**Fermi velocity, density of states near the Fermi level and mean nearest-neighbour distance of crystals that contain aluminium**

The table lists the Fermi velocity, density of states near the Fermi level and mean nearest-neighbour distance of 7 crystals that contain aluminium, calculated with PBE in Quantum ESPRESSO 7.5.

```
crystal,structure,mean Fermi velocity (×10⁵ m/s),DOS within 0.2 eV of the Fermi level (states/eV per atom),mean nearest-neighbour distance (Å)
ZnAl,CsCl type,16.9,0.375,2.7652
TiAl3,I4/mmm,4.6,0.443,2.7187
Al2RhIr,Heusler,4.4,0.325,2.6071
Al2CuIr,P4/mmm,7.1,0.276,2.5929
AlBSbP,Pmm2,5.8,0.298,2.1975
Al2AsN,P-4m2,4.7,0.226,2.1007
AlInSbN,Cm,5.1,0.303,2.0309
```

The mean nearest-neighbour distance ranges from 2.0309 Å for AlInSbN to 2.7652 Å for ZnAl. A larger mean nearest-neighbour distance tends to go with a higher density of states near the Fermi level. Compare Al2CuIr with AlInSbN: Al2CuIr has the larger mean nearest-neighbour distance (2.5929 Å versus 2.0309 Å) but the lower density of states near the Fermi level (0.276 states/eV per atom versus 0.303 states/eV per atom).